# Values of net spin moment per atom, degree of spin polarisation near the Fermi level and Fermi velocity in crystals that contain manganese

Calculated net spin moment per atom, degree of spin polarisation near the Fermi level and Fermi velocity (method PBE, code FLEUR MaX-R8.1) are tabulated for 15 crystals that contain manganese. All calculations start from structures previously relaxed with PBEsol.

| crystal | structure | net moment per atom (μB) | degree of spin polarisation (%) | mean Fermi velocity (×10⁵ m/s) |
|---|---|---|---|---|
| MnInNiAu | F-43m | 1.004 | 29 | 5.8 |
| MnGa | P4/mmm | 1.214 | 26 | 5.3 |
| MnZn3 | Cu3Au type | 0.596 | 16 | 4.8 |
| MnNi2Sb | Heusler | 0.965 | 9 | 4.6 |
| MnW | Cmmm | 0.622 | 38 | 4.6 |
| MnRh2Sn | Heusler | 1.177 | 9 | 4.2 |
| MnRh | CsCl type | 2.019 | 77 | 3.9 |
| Mn2CdSi | P4/mmm | 1.125 | 38 | 3.9 |
| MnCoTe2 | P-3m1 | 0.729 | 7 | 3.3 |
| MnNiPt | P3m1 | 1.468 | 12 | 3.1 |
| MnGa2Fe | P4/mmm | 1.055 | 64 | 2.9 |
| MnCo3 | Cu3Au type | 0.356 | 37 | 2.8 |
| MnFe3 | P2/m | 1.748 | 43 | 2.7 |
| VMn | WC type | 0.703 | 8 | 2.7 |
| Mn3Ga | Cu3Au type | 1.108 | 47 | 2.1 |

No systematic dependence of the degree of spin polarisation near the Fermi level on the Fermi velocity is apparent. In the table, Mn3Ga has the lowest Fermi velocity, 2.1 ×10⁵ m/s, and MnInNiAu the highest, 5.8 ×10⁵ m/s.